Product of resistivity and mean free path and density of crystals of space group I4mm

The product of resistivity and mean free path and density of 18 crystals of space group I4mm were calculated with r2SCAN. The program was the unnamed code. The results are in the table.

```
crystal	resistivity × mean free path (×10⁻¹⁶ Ω m²)	density (g/cm³)
TiNbVN3	6.65	6.6
TiTaMo	6.85	10.7
WSiC	7.51	9.8
Ti2NbCN2	8.28	6.2
ZrHfTiN3	8.33	8.9
CaZn3Ga	10.21	5.4
LaGa3Rh	11.99	7.6
MgGa3Pt	12.09	8.1
SrZn3Ga	12.11	5.8
SnP	12.56	5.6
LiLaSi3	13.16	4.1
SnAs	13.47	6.4
ZrHfAlN3	14.28	8.6
BaZn3Ga	14.46	6.1
SnSb	14.56	6.6
TiAlIr	15.04	9.9
HfWSi	21.05	13.0
BaCuSn3	23.23	6.9
```

Of all the crystals, BaCuSn3 has the largest product of resistivity and mean free path. It is 23.23 ×10⁻¹⁶ Ω m². At the other end stands TiNbVN3, with 6.65 ×10⁻¹⁶ Ω m². Is the density related to the product of resistivity and mean free path here? The table shows no clear link. The series CaZn3Ga 10.21 ×10⁻¹⁶ Ω m², SrZn3Ga 12.11 ×10⁻¹⁶ Ω m², BaZn3Ga 14.46 ×10⁻¹⁶ Ω m² changes one element down a group. The product of resistivity and mean free path increases at each step.